Table of density and volume per atom for crystals that contain aluminium

The following table contains the density and volume per atom of 18 crystals that contain aluminium. None of the values are measured. They were obtained from calculations with PBE+D3(BJ) in SIESTA.

```json
[
  {"crystal": "AlInBiAs", "structure": "R3m", "density (g/cm³)": 5.8, "volume per atom (Å³)": 30.652},
  {"crystal": "AlIn3SbAs3", "structure": "P3m1", "density (g/cm³)": 5.2, "volume per atom (Å³)": 28.857},
  {"crystal": "AlIn3As3N", "structure": "P3m1", "density (g/cm³)": 5.3, "volume per atom (Å³)": 23.913},
  {"crystal": "AlB3P4", "structure": "P-43m", "density (g/cm³)": 2.8, "volume per atom (Å³)": 13.825},
  {"crystal": "Al2In3Sb2As3", "structure": "R3m", "density (g/cm³)": 4.9, "volume per atom (Å³)": 29.108},
  {"crystal": "AlB3N4", "structure": "Imm2", "density (g/cm³)": 2.4, "volume per atom (Å³)": 9.929},
  {"crystal": "Al4Sb3As", "structure": "P-43m", "density (g/cm³)": 4.1, "volume per atom (Å³)": 27.793},
  {"crystal": "Li3AlH6", "structure": "R-3", "density (g/cm³)": 1.1, "volume per atom (Å³)": 8.271},
  {"crystal": "Al2O3", "structure": "R-3c", "density (g/cm³)": 3.9, "volume per atom (Å³)": 8.654},
  {"crystal": "AlIn3As3P", "structure": "P3m1", "density (g/cm³)": 4.9, "volume per atom (Å³)": 26.578},
  {"crystal": "AlGaO3", "structure": "Cm", "density (g/cm³)": 4.7, "volume per atom (Å³)": 10.162},
  {"crystal": "AlAs", "structure": "wurtzite", "density (g/cm³)": 3.7, "volume per atom (Å³)": 23.142},
  {"crystal": "AlInSbAs", "structure": "R3m", "density (g/cm³)": 4.8, "volume per atom (Å³)": 29.115},
  {"crystal": "Al4TeSe2S", "structure": "P3m1", "density (g/cm³)": 3.5, "volume per atom (Å³)": 25.411},
  {"crystal": "AlAgS2", "structure": "P3m1", "density (g/cm³)": 4.5, "volume per atom (Å³)": 18.175},
  {"crystal": "Al8As3P5", "structure": "Pm", "density (g/cm³)": 2.9, "volume per atom (Å³)": 21.457},
  {"crystal": "AlGaIn2Sb4", "structure": "Pmm2", "density (g/cm³)": 5.2, "volume per atom (Å³)": 32.281},
  {"crystal": "InAlSb2", "structure": "F-43m", "density (g/cm³)": 5.0, "volume per atom (Å³)": 32.300}
]
```

The values of volume per atom span the interval between Li3AlH6, at 8.271 Å³, and InAlSb2, at 32.300 Å³. The density and the volume per atom tend to rise together: most crystals with a higher density also have a larger volume per atom. Not every pair follows this rule. With 5.3 g/cm³ against 4.8 g/cm³, AlIn3As3N has a higher density than AlInSbAs, but its volume per atom is smaller: 23.913 Å³ compared with 29.115 Å³. The relation used here is simple: density equals mean atomic mass over volume per atom. A factor of 1.6605 converts the value from u per Å³ to g/cm³. The 8 crystals that contain indium have a mean volume per atom of 29.101 Å³, compared with 16.682 Å³ for the others.